# Table of films that contain arsenic with their computed surface energy and band gap

For 15 films that contain arsenic we calculated the surface energy and band gap with PBEsol in Quantum ESPRESSO, and the table collects the results.

```
crystal           crystal structure    film  surface energy (J/m²)  band gap (eV)
Ni2AsP(11-20)                 P-6m2   3.5 Å                   0.82           0.00
NbAs2(100)                     C2/m   4.1 Å                   1.26           0.00
GaIn4As4P(100)                I-4m2   8.4 Å                   0.58           0.87
Ga2AsN(100)                  Pmn2_1   3.6 Å                   0.53           1.98
NbAs(110)                    I4_1md   7.3 Å                   2.16           0.00
CsZr2As2(100)                I4/mmm   4.5 Å                   0.98           0.00
YScAs2(110)                  P4/mmm   8.4 Å                   0.75           0.00
ZrCuSiAs(100)                P4/nmm   9.1 Å                   1.83           0.00
CdSnAs2(110)                  I-42d   4.3 Å                   0.47           1.06
Al2Ga3Sb4As(010)                 Cm   6.4 Å                   0.62           0.00
AlGa3InAs5(010)                Imm2   6.1 Å                   0.72           0.00
IrAs2(001)                   P2_1/c  11.4 Å                   1.38           0.00
AlIn4As5(11-20)                 R3m   4.2 Å                   0.48           1.57
Mg2As2O7(110)                  C2/m  15.3 Å                   0.56           3.30
GaInAs2(100)                 Pmn2_1   6.2 Å                   0.62           0.46
```

If you sort by surface energy, the band gap tends to drop as you go along. It is a tendency, not a strict rule. One pair that breaks the pattern is Mg2As2O7(110) and CdSnAs2(110). The surface energy of Mg2As2O7(110) is 0.56 J/m² and that of CdSnAs2(110) is 0.47 J/m², yet the band gap of Mg2As2O7(110), 3.30 eV, is larger than the 1.06 eV of CdSnAs2(110).

The surface energy spans from 0.47 J/m² for CdSnAs2(110) up to 2.16 J/m² for NbAs(110). A quick split helps here: the 5 crystals that contain gallium come to 0.61 J/m² in mean surface energy, the others to 1.07 J/m².